### Table of maximum shift of a host atom and maximum gap near the Fermi level for point defects in crystals that contain arsenic

The table below gives the maximum shift of a host atom and maximum gap near the Fermi level for 8 point defects in crystals that contain arsenic, all of them calculated with PBE in VASP 6.6.1.

\begin{tabular}{lrrrr}
\hline
crystal & crystal structure & defect & max. shift of a host atom (Å) & max. gap near the Fermi level (eV) \\
\hline
TaAsO5 & Pnma & O vacancy (site 1 of 4), cell of 27 atoms & 0.29 & 2.165 \\
MgSiAs2 & I-42d & H interstitial, cell of 33 atoms & 0.23 & 1.203 \\
Al2Ga4As3P3 & Cm & Ga vacancy (site 1 of 4), cell of 35 atoms & 0.23 & 0.912 \\
AlAs & wurtzite & As vacancy, cell of 35 atoms & 0.37 & 0.730 \\
Ga2AsP & P3m1 & As-on-P antisite, cell of 36 atoms & 0.08 & 0.702 \\
Al3Sb2As & Imm2 & Al-on-Sb antisite, −1\% biaxial strain in the (001) plane, cell of 30 atoms & 0.20 & 0.606 \\
NiAs2O6 & P-31m & Ni-on-As antisite, cell of 27 atoms & 0.05 & 0.587 \\
Al2In3Sb4As & Cm & Sb-on-In antisite (site 3 of 3), cell of 30 atoms & 0.17 & 0.295 \\
\hline
\end{tabular}

The maximum shift of a host atom and the maximum gap near the Fermi level broadly go together in this table. A larger maximum shift of a host atom usually comes with a larger maximum gap near the Fermi level. This does not hold for the As vacancy in AlAs and the H interstitial in MgSiAs2. Although the As vacancy in AlAs has the larger maximum shift of a host atom (0.37 Å against 0.23 Å), its maximum gap near the Fermi level (0.730 eV) is smaller than that of the H interstitial in MgSiAs2 (1.203 eV).